# Net spin moment per atom, degree of spin polarisation near the Fermi level and density of states near the Fermi level of crystals of three elements

Using the unnamed code with r2SCAN, we computed the net spin moment per atom, degree of spin polarisation near the Fermi level and density of states near the Fermi level of 10 crystals of three elements. The results are listed in the table. The crystal structures used here had been relaxed beforehand with PBEsol.

```
crystal                    net moment per atom (μB)  degree of spin polarisation (%)  DOS within 0.2 eV of the Fermi level (states/eV per atom)
FeCO3 (R-3c)                                    0.8                            100.0                                                      0.808
SrVBi2 (I4/mmm)                                 0.7                             78.0                                                      0.350
Al2Co3Pt3 (Fmmm)                                0.6                             70.7                                                      0.481
Co2NiCu (Cm)                                    1.1                             68.3                                                      0.909
CeTl3F6 (Fm-3m)                                 0.1                             67.4                                                      0.407
Fe2Ni2Pt (R-3m)                                 1.5                             64.8                                                      0.811
BaRuO3 (cubic perovskite)                       0.4                             51.7                                                      0.255
FeMoSi2 (P2_1)                                  0.4                             35.1                                                      0.550
YMnAl (P4/nmm)                                  1.0                             12.0                                                      0.521
BaTiGa4 (P6/mmm)                                0.3                              2.9                                                      0.432
```

- Fe2Ni2Pt came out with the largest net spin moment per atom, 1.5 μB, and CeTl3F6 with the smallest net spin moment per atom, 0.1 μB.
- Crystals with a larger net spin moment per atom tended to have a higher density of states near the Fermi level as well.
- An exception to this was SrVBi2: its net spin moment per atom (0.7 μB) was larger than that of FeMoSi2 (0.4 μB), but its density of states near the Fermi level (0.350 states/eV per atom) was lower than that of FeMoSi2 (0.550 states/eV per atom).